## Crystals of space group P-4m2: calculated band gaps

We consider 11 crystals of space group P-4m2. Their band gaps were calculated at the LDA level with FLEUR and are listed in the table. All structures used here were relaxed beforehand with PBE+D3(BJ). The mean atomic mass in the table is not a result of the calculations but follows directly from the formula.

```
crystal	band gap (eV)	mean atomic mass (u)
Bi2SCl2O	1.09	89.49
CdHgI2Br2	1.02	121.10
Bi2SBr2O	1.01	104.30
LiAlS2	2.28	24.51
InCuTe2	0.00	108.39
MgHgBr4	1.77	90.75
YCuTe2	0.00	101.91
CuBiTe2	0.00	131.93
Bi2SI2O	1.08	119.97
CuSbTe2	0.00	110.13
CdCl2	2.60	61.10
```

The band gap shows no monotonic trend through the series Bi2SCl2O 1.09 eV, Bi2SBr2O 1.01 eV, Bi2SI2O 1.08 eV, in which one element moves down its group. A larger band gap is mostly accompanied by a lower mean atomic mass in this set, though not in every case. Compared with YCuTe2, Bi2SI2O has a larger band gap (1.08 eV versus 0.00 eV) but a mean atomic mass that is higher (119.97 u versus 101.91 u), contrary to the general tendency. Taking only the 4 crystals that contain copper, the mean band gap comes to 0.00 eV. Over all other entries it is 1.55 eV.